## Maximum gap near the Fermi level and maximum atomic spin moment of point defects in crystals that contain nitrogen

The table lists the maximum gap near the Fermi level and maximum atomic spin moment of 6 point defects in crystals that contain nitrogen, all calculated with HSE06 in VASP 6.6.1. The crystal structures were relaxed beforehand with PBEsol, a different method from the one used here.

| crystal | crystal structure | defect | max. gap near the Fermi level (eV) | max. spin moment of an atom (μB) |
|---|---|---|---|---|
| Ga2In3N5 | R3m | In vacancy (site 3 of 3), cell of 29 atoms | 0.27 | 0.55 |
| Li3N | P6/mmm | Li vacancy (2-fold site), cell of 31 atoms | 0.77 | 0.36 |
| Si3Ge3N8 | R3 | Si vacancy, cell of 27 atoms | 1.83 | 0.57 |
| Ge3N4 | I-43d | C-doped, cell of 28 atoms | 2.38 | 0.41 |
| Si3N4 | P6_3/m | S-doped, cell of 42 atoms | 3.50 | 0.04 |
| AlN | rock salt | 3.7% C | 5.08 | 0.24 |

- AlN with 3.7% C has the largest maximum gap near the Fermi level in the table, 5.08 eV, while the In vacancy in Ga2In3N5 has the smallest, 0.27 eV.
- Maximum atomic spin moment and maximum gap near the Fermi level roughly move against each other: where the maximum atomic spin moment is larger, the maximum gap near the Fermi level is mostly smaller.
- Compare the Si vacancy in Si3Ge3N8 and the In vacancy in Ga2In3N5. The maximum atomic spin moment of the Si vacancy in Si3Ge3N8 is larger (0.57 μB against 0.55 μB), but its maximum gap near the Fermi level is larger (1.83 eV against 0.27 eV).